Mean nearest-neighbour distance and transverse speed of sound of crystals that contain niobium

The table below gives mean nearest-neighbour distance and transverse speed of sound for 8 crystals that contain niobium. All values were obtained from SevenNet-0 calculations carried out in SevenNet.

| crystal | structure | mean nearest-neighbour distance (Å) | transverse speed of sound (km/s) |
|---|---|---|---|
| KNaNbSbO6 | F-43m | 2.1720 | 4.58 |
| NbSiC2 | P3m1 | 1.9536 | 3.66 |
| BaSrNb2O6 | Fm-3m | 2.2321 | 3.47 |
| NbVSi4 | C2/m | 2.5912 | 3.47 |
| HfTiTaNbN4 | P2/m | 2.1849 | 2.80 |
| Nb6GaPb | Pm-3 | 2.6471 | 2.26 |
| NbRh6Mo | P-6m2 | 2.7233 | 2.22 |
| TiNbRhMo | F-43m | 2.7447 | 1.78 |

Crystals with a higher transverse speed of sound tend to have a smaller mean nearest-neighbour distance, although the trend is not strict. An example that departs from the trend is NbVSi4. Its transverse speed of sound of 3.47 km/s lies above the 2.80 km/s of HfTiTaNbN4, yet its mean nearest-neighbour distance is larger: 2.5912 Å against 2.1849 Å. Among these crystals, TiNbRhMo has the largest mean nearest-neighbour distance, 2.7447 Å, and NbSiC2 the smallest, 1.9536 Å.